# Calculated band gaps for crystals of space group P6_422

For 7 crystals of space group P6_422 we have calculated the band gaps with r2SCAN, and the runs were done in VASP. The results are tabulated below. These runs used structures relaxed previously with PBE. The mean atomic mass is not a calculated result. It follows directly from the formula.

```json
[
  {"crystal": "CdTe", "mean atomic mass (u)": 120.0, "band gap (eV)": 0.51},
  {"crystal": "ZnTe", "mean atomic mass (u)": 96.5, "band gap (eV)": 0.81},
  {"crystal": "SiO2", "mean atomic mass (u)": 20.0, "band gap (eV)": 6.14},
  {"crystal": "HfO2", "mean atomic mass (u)": 70.2, "band gap (eV)": 4.93},
  {"crystal": "HgTe", "mean atomic mass (u)": 164.1, "band gap (eV)": 0.00},
  {"crystal": "MgTe", "mean atomic mass (u)": 76.0, "band gap (eV)": 2.35},
  {"crystal": "WSi2", "mean atomic mass (u)": 80.0, "band gap (eV)": 0.15}
]
```

Where the mean atomic mass is higher, the band gap is mostly smaller, though not in every case. Compare CdTe and WSi2. Although CdTe has the higher mean atomic mass (120.0 u, with 80.0 u for WSi2), its band gap is larger, at 0.51 eV against 0.15 eV. The 4 crystals that contain tellurium have a mean band gap of 0.92 eV, against 3.74 eV for the others.